# Properties of crystals that contain zirconium: formation energy and mean nearest-neighbour distance

This table contains formation energy and mean nearest-neighbour distance of 9 crystals that contain zirconium, computed at the SevenNet-0 level with SevenNet 0.13.0.

| crystal | structure | formation energy (eV/atom) | mean nearest-neighbour distance (Å) |
|---|---|---|---|
| ZrHfWMo3 | R3m | −0.2633 | 2.836 |
| ZrHfSi2O8 | Immm | −2.8923 | 1.852 |
| ZrRuPb2O6 | Fm-3m | −1.6808 | 2.179 |
| Zr2Hf2TaNbN6 | C2 | −1.5010 | 2.235 |
| ZrTaC2 | R-3m | −0.8106 | 2.277 |
| ZrGeO4 | Pmmm | −2.3829 | 1.990 |
| Zr2InAuO6 | Pmm2 | −2.0837 | 2.062 |
| ZrSnPb2O6 | P4/mmm | −1.9146 | 2.238 |
| Zr2TiGeO8 | I-4 | −2.8820 | 1.885 |

Where the mean nearest-neighbour distance is larger, the formation energy is usually higher too. An exception is seen for ZrSnPb2O6 and ZrRuPb2O6: ZrSnPb2O6 has the larger mean nearest-neighbour distance of the two (2.238 Å against 2.179 Å), yet its formation energy is lower (−1.9146 eV/atom against −1.6808 eV/atom). A similar mean nearest-neighbour distance, 2.277 Å for ZrTaC2 and 2.238 Å for ZrSnPb2O6, is accompanied by a clearly different formation energy: −0.8106 eV/atom and −1.9146 eV/atom respectively.